The table below lists bulk modulus, band gap, shear modulus and formation energy for 8 crystals of space group I-42m. All values were calculated with PBEsol in VASP 6.6.1.

| crystal | bulk modulus (GPa) | band gap (eV) | shear modulus (GPa) | formation energy (eV/atom) |
|---|---|---|---|---|
| K2AlInTe4 | 20 | 1.22 | 12.28 | -0.7134 |
| LiInCd2Se4 | 41 | 1.11 | 14.08 | -0.7006 |
| Rb2KVO8 | 34 | 1.10 | 14.27 | -1.3883 |
| SiGe2C5 | 235 | 1.08 | 195.70 | 0.4273 |
| BeAl2SiAs4 | 76 | 1.05 | 46.43 | -0.2913 |
| Li2HgSiTe4 | 30 | 0.83 | 9.64 | -0.4170 |
| Na2BeSnSe4 | 37 | 0.30 | 6.69 | -0.6829 |
| Au2HgSiTe4 | 55 | 0.00 | 15.74 | -0.0258 |

SiGe2C5 comes out with the highest bulk modulus, 235 GPa. At the other end is K2AlInTe4, with 20 GPa. Crystals with a higher shear modulus mostly have a higher bulk modulus as well. It is a tendency, not a strict rule. Against this, K2AlInTe4 has a higher shear modulus than Na2BeSnSe4 (12.28 GPa against 6.69 GPa). Its bulk modulus, 20 GPa, is lower than that of Na2BeSnSe4, 37 GPa. The mean bulk modulus is 99 GPa for the 4 crystals that contain silicon. It is 33 GPa for all others.